For 12 films that contain selenium, we calculated band gap, ionisation energy and electron affinity with PW91 in VASP. The results are in the table. The relaxed structures come from PBEsol.

```
crystal	crystal structure	film	band gap (eV)	ionisation energy (eV)	electron affinity (eV)
ZnCdSe2(11-20)	P3m1	4.1 Å	2.407	6.0	3.6
ZnCdSeS(11-20)	R3m	8.1 Å	1.834	5.9	4.1
ZnHgSeS(11-20)	P3m1	8.0 Å	1.324	5.7	4.4
Zn2HgTe2Se(11-20)	P3m1	8.6 Å	1.293	5.2	3.9
SnPb4TeSe4(11-20)	R3m	4.3 Å	1.281	4.6	3.4
MgHg2SeS2(100)	I-4m2	6.3 Å	1.072	5.4	4.4
SiSnSeO3(010)	–	9 Å, Se at the surface	0.709	5.5	4.8
Hg3Te2Se(11-20)	P3m1	9.0 Å	0.594	5.0	4.4
Sc2GeTe2Se2(010)	Imm2	8.5 Å	0.560	4.8	4.2
Pb3TeSeS(11-20)	P3m1	6.5 Å	0.548	4.5	4.0
CdPb2SeS2(10-10)	P-3m1	3.6 Å	0.523	4.5	4.0
Ge2SnTe2Se(010)	Cm	10.4 Å	0.420	4.6	4.2
```

Across the table, the electron affinity ranges from 3.4 eV for SnPb4TeSe4(11-20) to 4.8 eV for SiSnSeO3(010). We see no clear link between the electron affinity and the ionisation energy here. Crystals that contain lead (3 of them) average 3.8 eV in electron affinity, the rest 4.2 eV.